Crystals that contain tin: Young's modulus and elastic constant C13

This file covers 8 crystals that contain tin. Their Young's modulus and elastic constant C13 are results of calculations with PBE+D3(BJ) in the unnamed code, not measured values.

| crystal | structure | Young's modulus (GPa) | C13 (GPa) |
|---|---|---|---|
| CuSnO2 | P4mm | 39.4 | 25.25 |
| Hf3SnSe8 | P-3m1 | 49.7 | 15.75 |
| Sn3Se2S4 | P-3m1 | 54.1 | 14.64 |
| SnS2 | CdI2 type | 56.6 | 13.48 |
| ZrSnS4 | P-3m1 | 61.5 | 10.62 |
| HfSnS4 | P-3m1 | 61.5 | 9.98 |
| TiSnS4 | P-3m1 | 64.3 | 12.48 |
| Ti2SnS6 | P-3m1 | 68.8 | 11.67 |

Of the crystals listed, CuSnO2 has the highest elastic constant C13 (25.25 GPa) and HfSnS4 the lowest (9.98 GPa). Crystals with a higher elastic constant C13 tend to have a lower Young's modulus, although the relation is not strict. The tendency does not hold for Ti2SnS6 and HfSnS4. Although the elastic constant C13 of Ti2SnS6 is higher (11.67 GPa compared with 9.98 GPa), its Young's modulus, 68.8 GPa, is higher than that of HfSnS4, 61.5 GPa.